### Fermi velocity and density of states near the Fermi level of crystals that contain indium

For 6 crystals that contain indium, the table gives the Fermi velocity and density of states near the Fermi level as calculated with LDA in ABINIT 10.8.3. Structures were not relaxed with the method used here but earlier, with PBEsol. Mean atomic masses come straight from the formula, not from the calculations.

```
crystal,structure,mean Fermi velocity (×10⁵ m/s),mean atomic mass (u),DOS within 0.2 eV of the Fermi level (states/eV per atom)
LiIn2Pt,Heusler,10.7,107.92,0.25
LiIn2Pd,Heusler,10.3,85.75,0.27
InAgSn,half-Heusler,9.7,113.80,0.32
LiIn2Rh,Heusler,9.0,84.87,0.37
YIn3,Cu3Au type,7.4,108.34,0.44
InRh,CsCl type,4.0,108.86,0.58
```

Looking at the Fermi velocity column, the highest value belongs to LiIn2Pt (10.7 ×10⁵ m/s) and the lowest to InRh (4.0 ×10⁵ m/s). If the table is sorted by Fermi velocity, the density of states near the Fermi level column ends up sorted in the opposite direction. A mean Fermi velocity of 10.0 ×10⁵ m/s is found for the 3 crystals that contain lithium, and one of 7.0 ×10⁵ m/s for the others.